# Distance to the site's neighbours, maximum gap near the Fermi level and change in volume per atom of point defects in crystals that contain oxygen

Quantum ESPRESSO 7.5 calculations with PBEsol gave the distance to the site's neighbours, maximum gap near the Fermi level and change in volume per atom of the 7 point defects in crystals that contain oxygen set out in the table.

| crystal | crystal structure | defect | mean distance to neighbours (Å) | max. gap near the Fermi level (eV) | change in volume (%) |
|---|---|---|---|---|---|
| MgO | rock salt | 12.5% Bi | 2.3646 | 2.8 | 15.3 |
| LiAlO2 | P4_12_12 | 25% Cd | 2.3333 | 2.7 | 10.0 |
| Cu2O | Pn-3m | Cr-doped, cell of 24 atoms | 1.9317 | 0.2 | 1.2 |
| Ba2TaBiO6 | R-3 | Sb-doped, cell of 40 atoms | 2.3162 | 2.3 | -0.2 |
| ZnO | zinc blende | 6.25% N | 1.9180 | 0.5 | -0.2 |
| Rh2O3 | R-3c | Ni-doped, cell of 40 atoms | 2.0152 | 0.4 | -0.8 |
| HfO2 | P2_1/c | 12.5% Cu | 2.1326 | 3.6 | -0.9 |

Taken across the table, the crystals with the larger distance to the site's neighbours mostly show the larger maximum gap near the Fermi level too. LiAlO2 with 25% Cd goes against this: its distance to the site's neighbours is larger than that of HfO2 with 12.5% Cu (2.3333 Å against 2.1326 Å), yet its maximum gap near the Fermi level is smaller (2.7 eV against 3.6 eV).